I calculated the volume per atom and net spin moment per atom of 19 crystals that contain sodium with PBE+U. The program used was VASP. The results are collected in the table.

| crystal | volume per atom (Å³) | net moment per atom (μB) |
|---|---|---|
| NaLi2V6O12 (P-3) | 10.2 | 0.429 |
| Na2Li3VO5 (C2/c) | 11.5 | 0.000 |
| NaV2BiO6 (P1) | 11.8 | 0.000 |
| NaYV3O8 (P3m1) | 12.2 | 0.231 |
| Na3Li2FeO4 (Pmn2_1) | 12.2 | 0.500 |
| Na2Ti2VO7 (P2_1/m) | 12.4 | 0.083 |
| Na2FeS2O8 (C2/c) | 12.8 | 0.000 |
| NaFe5F12 (Cmmm) | 12.9 | 0.278 |
| Na2Zn2Co4O7 (P4_2nm) | 12.9 | 0.000 |
| NaFeCuF6 (P321) | 13.0 | 0.444 |
| Na2CrPdF7 (Imma) | 14.0 | 0.091 |
| Na2MnO2 (C2/c) | 14.1 | 0.000 |
| NaVAg2F6 (P2_1/c) | 14.2 | 0.200 |
| NaHf2CoF11 (C2/m) | 14.5 | 0.200 |
| Na6Ti2CrF18 (P321) | 14.5 | 0.074 |
| KNaCrF6 (P6_3mc) | 14.8 | 0.222 |
| NaCo2BiO4 (P4/nmm) | 15.0 | 0.000 |
| RbNaVO3 (Cmcm) | 15.4 | 0.167 |
| Rb2Na4Fe2O5 (P4_2/mnm) | 17.5 | 0.000 |

The 3 crystals that contain lithium have a mean net spin moment per atom of 0.310 μB. The other crystals have a mean net spin moment per atom of 0.124 μB. In this table, the net spin moment per atom and the volume per atom are not clearly related.